For 7 point defects in crystals that contain tantalum, the distance to the site's neighbours, substitution energy, maximum atomic spin moment and change in volume per atom were calculated with PBEsol, using VASP 6.6.1, and the results are collected in the following table.

| crystal | crystal structure | defect | mean distance to neighbours (Å) | substitution energy (eV) | max. spin moment of an atom (μB) | change in volume (%) |
|---|---|---|---|---|---|---|
| Cs3TaO8 | I-42m | Cl-doped, cell of 24 atoms | 2.4382 | −0.21 | 0.41 | 10.6 |
| YTaO4 | P2_1 | N-doped, cell of 24 atoms | 2.3363 | 5.09 | 0.43 | 1.1 |
| ScTaO4 | I-4m2 | N-doped, cell of 30 atoms | 2.1117 | 5.16 | 0.47 | 0.5 |
| TaNbAlCo | F-43m | Mn-doped, cell of 32 atoms | 2.5543 | −1.59 | 0.76 | −1.8 |
| CaTaFe4 | F-43m | Sc-doped, cell of 24 atoms | 2.9222 | −0.62 | 1.65 | 0.7 |
| TiTaC2 | R-3m | Mn-doped, cell of 28 atoms | 2.1353 | 3.16 | 1.98 | −1.0 |
| TaCo6W | P4/mmm | Fe-doped, cell of 32 atoms | 2.4743 | 1.11 | 2.71 | −0.9 |

On the whole, the crystals with the higher substitution energy are those with the smaller distance to the site's neighbours. An exception is N-doped YTaO4. Its substitution energy of 5.09 eV exceeds the 3.16 eV of Mn-doped TiTaC2, but its distance to the site's neighbours, 2.3363 Å, is larger than that of Mn-doped TiTaC2, 2.1353 Å. Separating the 3 crystals that contain oxygen from the others gives mean substitution energies of 3.35 eV and 0.52 eV, respectively. Of the crystals listed, N-doped ScTaO4 has the highest substitution energy, 5.16 eV, and Mn-doped TaNbAlCo the lowest, −1.59 eV.